## A computational survey of c-axis product of resistivity and mean free path and c-axis Drude plasma energy in crystals that contain cobalt

The following table summarizes calculated c-axis product of resistivity and mean free path and c-axis Drude plasma energy for 12 crystals that contain cobalt. The calculations employed PBEsol as implemented in VASP. The mean atomic mass requires no calculation and is obtained from the chemical formula.

\begin{tabular}{lrrr}
\hline
crystal & c-axis product of resistivity and mean free path (×10⁻¹⁶ Ω m²) & c-axis Drude plasma energy (eV) & mean atomic mass (u) \\
\hline
FeCoPt2 (R-3m) & 14.853 & 4.4 & 126 \\
CoRu2 (P-3m1) & 6.553 & 6.0 & 87 \\
CoRh (P4/nmm) & 5.882 & 5.7 & 81 \\
CoCu2Ag (R-3m) & 9.974 & 6.3 & 73 \\
Co3Pd (P4/mmm) & 8.037 & 6.0 & 71 \\
KCo2Se2 (I4/mmm) & 41.200 & 2.1 & 63 \\
CoCu (P4/mmm) & 7.424 & 6.5 & 61 \\
FeCo2Ni (P3m1) & 8.777 & 5.1 & 58 \\
FeCo (P-3m1) & 4.581 & 6.2 & 57 \\
Co2SiGe (P4/mmm) & 9.481 & 5.0 & 55 \\
ZrCoNiSi2 (I-4m2) & 7.715 & 5.7 & 53 \\
AlCo (R-3m) & 5.396 & 7.0 & 43 \\
\hline
\end{tabular}

The data indicate an inverse tendency: where the c-axis product of resistivity and mean free path is larger, the c-axis Drude plasma energy is mostly lower. One departure from the trend concerns CoCu2Ag and CoRh: the c-axis product of resistivity and mean free path of CoCu2Ag is larger (9.974 ×10⁻¹⁶ Ω m² versus 5.882 ×10⁻¹⁶ Ω m²), yet its c-axis Drude plasma energy (6.3 eV) is higher than that of CoRh (5.7 eV). The c-axis Drude plasma energy ranges from 2.1 eV for KCo2Se2 to 7.0 eV for AlCo.